## Comparing point defects in crystals that contain oxygen by change in volume per atom, distance to the site's neighbours and gap between filled and empty levels

The table brings together 10 point defects in crystals that contain oxygen and their change in volume per atom, distance to the site's neighbours and gap between filled and empty levels, every figure the result of a calculation with PBEsol, run in the unnamed code.

```
crystal,crystal structure,defect,change in volume (%),mean distance to neighbours (Å),gap between filled and empty levels (eV)
GaAgO2,R-3m,"Al-doped, cell of 52 atoms",-0.626,1.931,0.718
HfPbO3,Pbam,"Sb-doped, cell of 40 atoms",0.070,2.448,0.000
YAlGaInO6,R3,"Sn-doped, cell of 40 atoms",0.335,2.241,0.000
BeO,P4_2/mnm,"H-doped, cell of 64 atoms",0.568,1.728,1.088
In2Si2O7,C2/m,"Hf-doped, cell of 33 atoms",1.307,2.087,0.000
LuVO4,I4_1/amd,4.17% P,3.025,2.106,0.281
WPbO4,I4_1/a,"Cl-doped, cell of 24 atoms",4.731,2.367,0.342
Li2PNO2,Cmc2_1,"Sn-doped, cell of 36 atoms",5.608,1.973,0.000
SiO2,I-42d,12.5% Li,5.814,1.849,0.000
CaGe2O5,P-1,10% Se,8.808,2.380,1.803
```

In this table, the change in volume per atom does not rise or fall in any consistent way with the gap between filled and empty levels.